### Table of band gap on the k-point mesh and maximum atomic spin moment for crystals that contain lithium

I calculated the band gap on the k-point mesh and maximum atomic spin moment of 14 crystals that contain lithium with r2SCAN, using VASP 6.6.1, and put the results in the table below. All geometries had been relaxed with PBE+U before I ran these calculations. Zero stands for any gap under 0.1 eV. I didn't compute the mean atomic mass. It is simply worked out from the formula.

```
crystal	structure	mean atomic mass (u)	gap on the k-point mesh (eV)	max. spin moment of an atom (μB)
SrLiNiF6	P-31c	29.69	1.0	2.2
Na2Li4V2O7	C2	19.17	0.7	1.0
Li6Cr2O7	P2_1/c	17.18	0.4	2.0
Li2FeF5	C2/c	20.59	2.5	4.3
LiNi3O2F6	P2_1/c	27.42	0.2	1.9
Cs2LiNi3F12	C2/m	37.60	0.6	0.9
Li2MnF5	C2/c	20.48	1.6	3.7
Li2Mn3TeO8	P6_3mc	31.02	0.2	4.0
LiNiGe3O8	Pc	31.65	1.5	2.0
LiCdNiF6	P-31c	32.45	0.9	2.2
LiCoCuO2	Pnma	32.28	0.7	2.6
Li2CrOF4	Cmcm	19.73	0.0	2.2
LiMn8O16	P1	28.10	0.0	3.8
Li2CoAg4O4	P4_2/nmc	51.66	0.0	2.7
```

I get the largest maximum atomic spin moment for Li2FeF5, 4.3 μB, and the smallest maximum atomic spin moment for Cs2LiNi3F12, 0.9 μB. For these entries the mean atomic mass and the maximum atomic spin moment look unrelated, at least without a clear trend one way or the other.

As a caveat, this kind of calculation can't tell which of these crystals can be made, and a few exist only on paper.